Computed density, density of states near the Fermi level and mean nearest-neighbour distance for crystals that contain platinum

The density, density of states near the Fermi level and mean nearest-neighbour distance of 17 crystals that contain platinum were calculated with PBEsol in Quantum ESPRESSO, and the results are collected in the following table. No calculation is needed for the mean atomic mass, which follows from the composition given by the formula.

```
crystal       structure  mean atomic mass (u)  density (g/cm³)  DOS within 0.2 eV of the Fermi level (states/eV per atom)  mean nearest-neighbour distance (Å)
Ta3Pt5W2         P4/mmm                   189             20.2                                                      0.693                               2.7585
Ga5PtW2          P4/mmm                   114             12.5                                                      0.540                               2.6805
PdPt          CsCl type                   151             16.8                                                      1.125                               2.6837
Ni3PtSiGe          P3m1                    79             11.0                                                      0.551                               2.3842
Al6CuPt2          P-3m1                    68              6.8                                                      0.339                               2.5153
AlCu2Pt            R-3m                    87             11.0                                                      0.390                               2.5633
FeCoNi3Pt3        P-4m2                   110             14.6                                                      1.208                               2.5572
Ti2CoPt          P4/mmm                    87             10.4                                                      1.259                               2.6199
NiPtSiGe             Pm                    89             10.5                                                      0.260                               2.3538
Co2NiPt            Pmmm                    93             13.1                                                      1.092                               2.4294
Pd3PtRu2Si3        Amm2                    89             10.6                                                      0.546                               2.4062
AlCoNiPt           Pmmm                    85             11.5                                                      1.005                               2.5659
MnCo2Pt            Pmmm                    92             13.2                                                      1.591                               2.4473
MnPt3        Cu3Au type                   160             18.4                                                      0.804                               2.7358
Mg2HgPt        P6_3/mmc                   111              9.6                                                      0.450                               2.6968
AlCuPt2          P4/mmm                   120             14.7                                                      0.186                               2.6338
Al3Pt5             Cmmm                   132             15.3                                                      0.310                               2.5968
```

Among these crystals, MnCo2Pt has the highest density of states near the Fermi level (1.591 states/eV per atom) and AlCuPt2 the lowest density of states near the Fermi level (0.186 states/eV per atom). The density shows no systematic dependence on the density of states near the Fermi level for these crystals.